### On the lattice parameter a and formation energy of crystals of space group P4/nmm

The table lists the lattice parameter a and formation energy of 8 crystals of space group P4/nmm, calculated with revPBE in SIESTA.

| crystal | a (Å) | formation energy (eV/atom) |
|---|---|---|
| LaCuSbO | 4.184 | −1.5852 |
| BaCuOF | 3.873 | −2.0795 |
| CuPbOF | 3.815 | −1.0749 |
| SrCuOF | 3.697 | −2.1222 |
| TiGe | 3.595 | −0.3882 |
| TiAg | 3.269 | −0.0496 |
| TiCu | 3.132 | −0.1327 |
| TiNi | 3.109 | −0.2913 |

The lattice parameter a and the formation energy mostly move in opposite directions: crystals with a larger lattice parameter a usually show a lower formation energy. Compare LaCuSbO and SrCuOF: the first has the larger lattice parameter a, 4.184 Å against 3.697 Å, but its formation energy is higher, −1.5852 eV/atom against −2.1222 eV/atom. The highest formation energy in the table belongs to TiAg, the lowest formation energy to SrCuOF.